Table of crystals that contain nitrogen with computed minimum direct gap and mean nearest-neighbour distance

The table below lists minimum direct gap and mean nearest-neighbour distance for 12 crystals that contain nitrogen, all calculated with optB88-vdW in SIESTA 5.4.2.

\begin{tabular}{lrr}
\hline
crystal & minimum direct gap (eV) & mean nearest-neighbour distance (Å) \\
\hline
LiInNCl (R3m) & 1.0 & 2.326 \\
H3C4S2NO (P-1) & 0.9 & 1.325 \\
Al3B5N8 (Imm2) & 2.0 & 1.580 \\
BN (zinc blende) & 8.9 & 1.577 \\
SiPbN2 (P3m1) & 1.2 & 1.916 \\
Mg2ZrGeN4 (Cm) & 0.2 & 1.945 \\
Hf3N2O3 (Cmcm) & 3.4 & 2.095 \\
ZrSnN2Cl2 (C2/m) & 1.4 & 2.350 \\
BaHfN2 (R3m) & 2.3 & 2.147 \\
AlIn3N4 (Cm) & 0.3 & 2.050 \\
CaCN2 (R-3m) & 4.3 & 1.559 \\
Sr2BrN (R-3m) & 2.1 & 2.788 \\
\hline
\end{tabular}

Knowing the minimum direct gap of a crystal here tells you little about its mean nearest-neighbour distance.